Calculated mean nearest-neighbour distance and surface energy of films that contain titanium

The table lists mean nearest-neighbour distance and surface energy for 10 films that contain titanium. All values were calculated with PET-MAD-S 1.6 in UPET.

```
crystal          crystal structure    film  mean nearest-neighbour distance (Å)  surface energy (J/m²)
Ti5NbN6(100)                  C2/m  13.5 Å                                2.076                    2.9
TiNiGe(100)                   Pnma   9.3 Å                                2.361                    2.4
Ti5C2N3(100)                  C2/m  13.4 Å                                2.052                    2.1
HfTi3(100)                    Imm2   6.0 Å                                2.816                    2.1
TiVSi4(110)                   F222   4.1 Å                                2.444                    2.0
TiTaSi2Ge2(100)                 C2   8.5 Å                                2.538                    1.8
TiN(001)                 rock salt   4.2 Å                                2.056                    1.5
TiWO4(001)                  P2_1/c   5.0 Å                                1.865                    1.2
TiO2(010)                     Pnma   3.7 Å                                1.815                    0.5
Cs2TiCl6(111)                Fm-3m  17.6 Å                                2.631                    0.1
```

In this table, the mean nearest-neighbour distance does not follow the surface energy in any clear way. The highest surface energy is found for Ti5NbN6(100) (2.9 J/m²), the lowest for Cs2TiCl6(111) (0.1 J/m²).